For each of 11 point defects in crystals that contain titanium, the table records the distance to the site's neighbours and density of states near the Fermi level as calculated with PBEsol in Quantum ESPRESSO 7.5.

| crystal | crystal structure | defect | mean distance to neighbours (Å) | DOS within 0.4 eV of the Fermi level (states/eV per atom) |
|---|---|---|---|---|
| Ti2AlN | P6_3/mmc | B-doped, cell of 32 atoms | 2.116 | 0.4 |
| ZrTi2CN2 | I4/mmm | V-doped, cell of 30 atoms | 2.173 | 0.4 |
| ZrTiNO | R3m | 25% Nb | 2.216 | 0.4 |
| TiNbC2 | R-3m | 7.14% B | 2.225 | 0.3 |
| HfTiC2 | C2/m | 25% Nb | 2.230 | 0.2 |
| ZrTiSi2 | Pmc2_1 | 25% Nb | 2.679 | 0.4 |
| Ti2AuPd | Pmm2 | 12.5% Ga | 2.781 | 1.1 |
| Na2Ti2Sb2O | I4/mmm | 25% Mg | 2.955 | 0.5 |
| ZrTi5 | P-6m2 | Ta-doped, cell of 24 atoms | 2.968 | 1.2 |
| Ti3AlC | Pm-3m | 14.3% Pb | 2.995 | 0.7 |
| Mg3Zr2Ti2Cd | I4mm | 25% Ta | 3.030 | 0.7 |

A larger distance to the site's neighbours generally goes with a higher density of states near the Fermi level in this table, with some exceptions. One exception is HfTiC2 with 25% Nb: its distance to the site's neighbours of 2.230 Å is larger than the 2.116 Å of B-doped Ti2AlN, but its density of states near the Fermi level, 0.2 states/eV per atom, is lower than that of B-doped Ti2AlN, 0.4 states/eV per atom. Of the crystals listed, Ta-doped ZrTi5 has the highest density of states near the Fermi level, at 1.2 states/eV per atom, and HfTiC2 with 25% Nb the lowest, at 0.2 states/eV per atom. With a distance to the site's neighbours of 2.955 Å, Na2Ti2Sb2O with 25% Mg nearly matches Ta-doped ZrTi5 (2.968 Å). Its density of states near the Fermi level of 0.5 states/eV per atom, however, is clearly different from the 1.2 states/eV per atom of Ta-doped ZrTi5.